**How crystals of space group P-6m2 that contain selenium compare in lattice parameter a and density**

For 8 crystals of space group P-6m2 that contain selenium, we calculated the lattice parameter a and density. The calculations used r2SCAN+D3(BJ) and were carried out in VASP 6.6.1.

```
crystal      a (Å)  density (g/cm³)
NbTlTe2Se2  3.7962             7.64
NbInTe2Se2  3.7461             6.72
NbGaTe2Se2  3.6537             6.65
Mo2Se3S     3.2669             6.45
NbAlTe2Se2  3.6424             6.15
NbMoSe2S2   3.3178             5.72
GaInTeSe    4.0455             5.40
GeSnTeSe    3.9032             4.79
```

Sorting the crystals by density does not sort them by lattice parameter a in any recognisable way. Split the table in two. The 5 crystals that contain niobium average 6.58 g/cm³ in density, and the remaining ones average 5.55 g/cm³. Moving one element down its group yields the series NbAlTe2Se2 6.15 g/cm³, NbGaTe2Se2 6.65 g/cm³, NbInTe2Se2 6.72 g/cm³, NbTlTe2Se2 7.64 g/cm³. The density goes up every time.